### Table of defect formation energy, maximum gap near the Fermi level and maximum shift of a host atom for lithium interstitials in crystals that contain oxygen

The table lists the defect formation energy, maximum gap near the Fermi level and maximum shift of a host atom of 17 lithium interstitials in crystals that contain oxygen, as calculated with PBEsol in VASP 6.6.1.

```
crystal	crystal structure	defect	defect formation energy (eV)	max. gap near the Fermi level (eV)	max. shift of a host atom (Å)
Si2N2O	Cmc2_1	Li interstitial, cell of 31 atoms	1.923	4.67	0.26
MgZnAl4O8	F-43m	Li interstitial, cell of 29 atoms	3.215	4.28	0.31
ScAlGa2O6	Cm	Li interstitial, cell of 31 atoms	0.443	3.30	0.31
LiNbO3	R3c	Li interstitial, cell of 41 atoms	-0.685	2.92	0.43
Al2GaInO6	R3	Li interstitial, cell of 41 atoms	0.856	2.92	0.28
AlGa3O6	Cm	Li interstitial, cell of 31 atoms	0.953	2.69	0.26
ZrTi3O8	Cm	Li interstitial, cell of 37 atoms	-1.635	2.54	0.08
Sc2BiClO4	P4/mmm	Li interstitial, cell of 33 atoms	0.035	2.52	0.49
MgZnO2	R-3m	Li interstitial, +2.4% biaxial strain in the (0001) plane, cell of 29 atoms	2.292	2.31	0.34
SnSiO4	P2	Li interstitial, cell of 37 atoms	-2.406	1.95	0.49
PbTiO3	P4mm	Li interstitial, cell of 31 atoms	-0.107	1.86	0.76
TaNbO5	Pm	Li interstitial, cell of 29 atoms	-1.854	1.86	0.14
Ba3ZrSn2O9	P4/mmm	Li interstitial, cell of 31 atoms	0.943	1.75	0.37
MgMnO3	R-3	Li interstitial, cell of 41 atoms	-1.346	1.64	0.13
SiSn3O8	Cmmm	Li interstitial, cell of 25 atoms	-0.693	1.43	0.16
Cr2O3	R-3c	Li interstitial, cell of 41 atoms	-0.231	1.32	0.17
GaCuO2	P6_3/mmc	Li interstitial, cell of 33 atoms	0.690	0.72	0.28
```

A maximum shift of a host atom of 0.76 Å is calculated for the Li interstitial in PbTiO3, the largest value in the table. The smallest, 0.08 Å, belongs to the Li interstitial in ZrTi3O8. No clear relation between the defect formation energy and the maximum shift of a host atom is seen in this table.